### Crystals of space group C2/m that contain nitrogen: density and volume per atom

For 11 crystals of space group C2/m that contain nitrogen we computed the density and volume per atom with r2SCAN in VASP, and the results are collected in the table. We list the mean atomic mass as well, but it is fixed by the formula and not computed in these runs.

<table>
<tr><th>crystal</th><th>mean atomic mass (u)</th><th>density (g/cm³)</th><th>volume per atom (Å³)</th></tr>
<tr><td>Y2Sc3N5</td><td>38.27</td><td>4.97</td><td>12.79</td></tr>
<tr><td>WMo3N2</td><td>83.28</td><td>11.39</td><td>12.15</td></tr>
<tr><td>SiGe2Sn3N6</td><td>51.13</td><td>7.00</td><td>12.12</td></tr>
<tr><td>Zr4W3N7</td><td>72.46</td><td>10.58</td><td>11.37</td></tr>
<tr><td>ZrNbN2</td><td>53.04</td><td>7.78</td><td>11.32</td></tr>
<tr><td>Sc3Ga2InN6</td><td>39.43</td><td>5.94</td><td>11.03</td></tr>
<tr><td>ZrTaNb4N6</td><td>60.65</td><td>9.17</td><td>10.98</td></tr>
<tr><td>Ta2Nb3N5</td><td>71.07</td><td>10.93</td><td>10.79</td></tr>
<tr><td>HfTa2W4N7</td><td>98.13</td><td>15.13</td><td>10.77</td></tr>
<tr><td>HfTi3N4</td><td>47.26</td><td>7.78</td><td>10.09</td></tr>
<tr><td>TiVN2</td><td>31.71</td><td>5.75</td><td>9.15</td></tr>
</table>

Sorted from the largest volume per atom to the smallest volume per atom, the list starts with Y2Sc3N5 at 12.79 Å³ and ends with TiVN2 at 9.15 Å³. We looked for a trend between the volume per atom and the mean atomic mass here and found none worth stating. With nearly equal volume per atom (10.79 Å³ and 10.77 Å³), Ta2Nb3N5 and HfTa2W4N7 still end up with quite different values of the mean atomic mass, 71.07 u and 98.13 u.